## Change in volume per atom and density of states near the Fermi level of point defects in crystals that contain osmium from calculation

Below are 13 point defects in crystals that contain osmium. For each one, VASP 6.6.1 calculations at the PBE level give the change in volume per atom and density of states near the Fermi level shown.

\begin{tabular}{lrrrr}
\hline
crystal & crystal structure & defect & change in volume (\%) & DOS within 0.4 eV of the Fermi level (states/eV per atom) \\
\hline
CsOs2O6 & Fd-3m & Sr-doped, cell of 36 atoms & -1.837 & 0.58 \\
ZrOs & CsCl type & 25\% Co & -1.239 & 0.43 \\
LiCuOs2O6 & R32 & Ni-doped, cell of 40 atoms & -0.509 & 0.65 \\
OsB2 & Pmmn & C-doped, cell of 24 atoms & -0.375 & 0.26 \\
HfOs2 & P6\_3/mmc & Ta-doped, cell of 36 atoms & -0.365 & 0.89 \\
LiOsO3 & R-3c & Re-doped, cell of 40 atoms & -0.164 & 0.56 \\
HfOs & R-3m & Zr-doped, +2\% biaxial strain in the (111) plane, cell of 32 atoms & 0.085 & 0.17 \\
V6OsGe & Pm-3 & Ga-doped, cell of 32 atoms & 0.093 & 0.90 \\
Os & hcp & Pt-doped, cell of 36 atoms & 0.206 & 0.61 \\
ScOs2 & P6\_3/mmc & 25\% Zr & 0.294 & 0.94 \\
Ba2CaOsO6 & Fm-3m & 8.33\% N & 0.599 & 0.30 \\
Li2PtOsO6 & R-3 & Ta-doped, cell of 40 atoms & 0.983 & 0.37 \\
Al13Os4 & C2/m & 7.69\% Sn & 2.554 & 0.20 \\
\hline
\end{tabular}

In this table the change in volume per atom does not follow the density of states near the Fermi level in any clear way. Of all entries, ScOs2 with 25% Zr shows the highest density of states near the Fermi level (0.94 states/eV per atom) and Zr-doped HfOs the lowest (0.17 states/eV per atom).